Below are volume per atom and density of 14 crystals that contain zirconium. They come from WC calculations run in Quantum ESPRESSO 7.5. No calculation was needed for the mean atomic mass. The formula gives it.

```
crystal	structure	mean atomic mass (u)	volume per atom (Å³)	density (g/cm³)
ZrCoBi	half-Heusler	119.7	19.353	10.272
ZrHf	WC type	134.9	22.154	10.108
ZrHfRu4Si4	P4/mmm	78.6	15.321	8.522
ZrZn3	Cu3Au type	71.8	16.006	7.453
BaZr2PbO6	Amm2	62.3	14.613	7.079
Y3ZrN4	Cmmm	51.7	13.571	6.332
BaZr2SnO6	Amm2	53.4	14.599	6.079
ZrTiC2	P4/nmm	40.8	11.477	5.900
BaSrZrTiO6	F-43m	46.0	13.232	5.773
ZrTiSe4	P-4m2	75.8	22.032	5.715
ZrO2	P4_2/mnm	41.1	12.763	5.344
Sr2ZrTiO6	Fm-3m	41.0	12.911	5.278
LiZr	CsCl type	49.1	18.415	4.426
ZrAl3	Cu3Au type	43.0	16.897	4.230
```

The density and the mean atomic mass tend to rise together. The tendency does not hold for ZrTiC2 and LiZr. ZrTiC2 has a higher density (5.900 g/cm³ vs. 4.426 g/cm³). Its mean atomic mass is nonetheless lower (40.8 u vs. 49.1 u). Despite its heavier atoms, LiZr has the lower density. Its volume per atom is 18.415 Å³, while that of ZrTiC2 is 11.477 Å³. The extra volume outweighs the extra mass.